# Computed change in volume per atom, substitution energy and distance to the site's neighbours for a set of selenium-doped crystals

The following table holds results for 10 selenium-doped crystals, namely their change in volume per atom, substitution energy and distance to the site's neighbours. These were computed with MACE-MPA-0 in MACE 0.3.16.

```
crystal    crystal structure                                                                 defect  change in volume (%)  substitution energy (eV)  mean distance to neighbours (Å)
Si2GeN4                   Cc                                             Se-doped, cell of 28 atoms                   6.5                     3.468                             2.26
ZnAl2O4               spinel                                             Se-doped, cell of 28 atoms                   5.4                     6.180                             2.33
Na2HCl                  C2/m  Se-doped, +0.5% biaxial strain in the (10-10) plane, cell of 36 atoms                   3.9                     1.650                             2.76
Sc2O3                   C2/m                                             Se-doped, cell of 45 atoms                   3.1                     5.820                             2.53
Ca3AsCl3               Pm-3m                                             Se-doped, cell of 28 atoms                   1.3                     1.233                             2.81
Al2CdS4               spinel                                             Se-doped, cell of 28 atoms                   1.0                     0.411                             2.54
CaZrS3                  Pnma                                             Se-doped, cell of 40 atoms                   0.6                     0.320                             2.69
GaIn2AsP2               P3m1                                             Se-doped, cell of 24 atoms                   0.5                    -0.129                             2.68
LiI                NiAs type                                             Se-doped, cell of 48 atoms                  -0.7                     1.152                             2.57
Th2BrN2Cl             P2_1/m                                             Se-doped, cell of 24 atoms                  -1.1                     0.896                             3.57
```

The two ends of the change in volume per atom column are Se-doped Si2GeN4, whose value of 6.5 % is the largest, and Se-doped Th2BrN2Cl, whose value of -1.1 % is the smallest. As a general tendency, the change in volume per atom and the substitution energy rise together: crystals whose change in volume per atom is larger usually have a higher substitution energy. This does not hold for Se-doped Al2CdS4 and Se-doped LiI. Although Se-doped Al2CdS4 has the larger change in volume per atom of the two (1.0 % against -0.7 %), its substitution energy is lower, at 0.411 eV against 1.152 eV. The defect energies are given for neutral defects, with atoms exchanged with the pure elements.